Crystals of space group P4/nmm: lattice parameter a and birefringence

The table below lists 11 crystals of space group P4/nmm. For each crystal it gives the lattice parameter a and birefringence. All values were calculated with PBE in VASP 6.6.1.

| crystal | a (Å) | birefringence, extraordinary less ordinary index |
|---|---|---|
| YClO | 3.9089 | -0.073 |
| BaO | 4.7064 | -0.189 |
| LuClO | 3.7377 | -0.222 |
| LaClO | 4.1294 | -0.062 |
| BaHCl | 4.4150 | -0.016 |
| CsNaTe | 5.4490 | -0.039 |
| PbClF | 4.1434 | -0.131 |
| CsNaSe | 5.0298 | -0.016 |
| BaHBr | 4.5586 | -0.010 |
| BaBrCl | 4.9202 | 0.024 |
| ScClO | 3.5686 | -0.360 |

There is a tendency in the table. Crystals with a larger lattice parameter a generally show a higher birefringence. It holds for most crystals, but not necessarily for all. Be careful with this trend. For BaO, the lattice parameter a is 4.7064 Å and the birefringence is -0.189. For LaClO, the lattice parameter a is 4.1294 Å and the birefringence is -0.062. Here the larger lattice parameter a comes with a birefringence that is lower. The same kind of exception appears with CsNaTe and BaHBr. With 5.4490 Å, CsNaTe has the larger lattice parameter a of the two, since BaHBr has 4.5586 Å. Its birefringence, however, is lower. It is -0.039 for CsNaTe and -0.010 for BaHBr.